Table of mean nearest-neighbour distance, density of states near the Fermi level and surface energy for films with (101) faces

The mean nearest-neighbour distance, density of states near the Fermi level and surface energy of 7 films with (101) faces were calculated with PBE, using SIESTA 5.4.2, and are collected in the table.

| crystal | crystal structure | film | mean nearest-neighbour distance (Å) | DOS within 0.2 eV of the Fermi level (states/eV per atom) | surface energy (J/m²) |
|---|---|---|---|---|---|
| CuO(101) | P4_2/mmc | 5.0 Å | 1.87 | 0.71 | 0.7 |
| La2BiO2(101) | I4/mmm | 3.9 Å | 2.50 | 0.46 | 0.8 |
| SrNi2As2(101) | I4/mmm | 7.7 Å | 2.49 | 0.70 | 0.8 |
| BaNi2P2(101) | I4/mmm | 11.3 Å | 2.43 | 0.71 | 0.9 |
| SrNi2Ge2(101) | I4/mmm | 11.5 Å | 2.49 | 0.71 | 1.1 |
| AuPt(101) | P4/mmm | 9.1 Å | 2.75 | 1.00 | 1.6 |
| TiCu(101) | P4/nmm | 11.1 Å | 2.58 | 0.89 | 2.4 |

The extremes of mean nearest-neighbour distance are AuPt(101) with 2.75 Å and CuO(101) with 1.87 Å. Where the surface energy is higher, the mean nearest-neighbour distance is mostly larger too. BaNi2P2(101) and La2BiO2(101) go against this: BaNi2P2(101) has the higher surface energy (0.9 J/m² against 0.8 J/m²), yet its mean nearest-neighbour distance is smaller (2.43 Å against 2.50 Å).